### Table of minimum optical phonon frequency, maximum zone-centre phonon frequency without LO shift and density for crystals of space group R3m

Using UPET with PET-MAD-S 1.6, I obtained minimum optical phonon frequency, maximum zone-centre phonon frequency without LO shift and density for 8 crystals of space group R3m. These are listed in the table.

```
crystal         min. optical phonon at Γ (cm⁻¹)  max. phonon at Γ, no LO shift (cm⁻¹)  density (g/cm³)
Zn5Te2S3                                     36                                   329              4.9
Ga3Pt2Sn                                     42                                   178             10.6
MgGeN2                                      172                                   854              4.3
MgGaInO4                                    104                                   668              5.6
Cs3RbLi2In2F12                              −64                                   507              4.8
HfNb2V2N5                                    87                                   612              8.7
Al2PN                                       168                                   676              2.8
InBSbP                                       75                                   687              5.3
```

The highest minimum optical phonon frequency in the table belongs to MgGeN2 (172 cm⁻¹), the lowest to Cs3RbLi2In2F12 (−64 cm⁻¹). Crystals with a higher minimum optical phonon frequency mostly have a higher maximum zone-centre phonon frequency without LO shift as well. This does not hold for Ga3Pt2Sn and Cs3RbLi2In2F12. Although Ga3Pt2Sn has the higher minimum optical phonon frequency (42 cm⁻¹ against −64 cm⁻¹), its maximum zone-centre phonon frequency without LO shift of 178 cm⁻¹ is lower than that of Cs3RbLi2In2F12, 507 cm⁻¹. Another exception concerns MgGaInO4 and InBSbP: MgGaInO4 has the higher minimum optical phonon frequency (104 cm⁻¹ against 75 cm⁻¹), yet its maximum zone-centre phonon frequency without LO shift is lower than that of InBSbP (668 cm⁻¹ against 687 cm⁻¹). Any frequency below zero in the following table stands for an imaginary phonon mode. When I find one, I conclude that the structure is not stable in this form. The results do not establish that all of these crystals can be made. Some of them are only known on paper.